# Computed effective hole mass and minimum direct gap for crystals that contain arsenic

For 13 crystals that contain arsenic, we calculated the effective hole mass and minimum direct gap with rSCAN, using GPAW. The results are collected in the table below. The calculations start from structures that had been relaxed with PBEsol. The mean atomic mass is given for reference and follows from the formula, not from the calculations.

| crystal | mean atomic mass (u) | hole mass (mₑ) | minimum direct gap (eV) |
|---|---|---|---|
| Tl3AsS3 (R3m) | 112 | 0.40 | 0.989 |
| Sb3AsS3 (R3m) | 77 | 1.09 | 2.075 |
| In8AsP7 (Cm) | 76 | 0.17 | 0.894 |
| Ga4SbAs2P (Cm) | 73 | 0.12 | 0.396 |
| AlBSbAs (R3m) | 59 | 0.22 | 1.444 |
| AlGa2As2P (I-4m2) | 58 | 0.21 | 1.819 |
| Al4SbAs2P (Cm) | 51 | 0.27 | 1.306 |
| Al2GaAsP2 (I-4m2) | 43 | 0.28 | 2.044 |
| Al3Ga3AsP5 (P3m1) | 43 | 0.36 | 1.819 |
| K2CuAsCl6 (Fm-3m) | 43 | 0.35 | 1.835 |
| Al2AsP (P3m1) | 40 | 0.38 | 2.523 |
| Al6AsP5 (P3m1) | 33 | 0.41 | 2.609 |
| Al8AsP7 (Cm) | 32 | 0.32 | 0.902 |

As a rule, though not without exceptions, the crystals with the larger minimum direct gaps also show the larger effective hole masses. Al2GaAsP2 runs against this trend. Its minimum direct gap is larger than that of Tl3AsS3 (2.044 eV against 0.989 eV), yet its effective hole mass is smaller (0.28 mₑ against 0.40 mₑ). The minimum direct gap hardly distinguishes Sb3AsS3 from Al2GaAsP2, with 2.075 eV and 2.044 eV. Their effective hole masses, however, are 1.09 mₑ and 0.28 mₑ.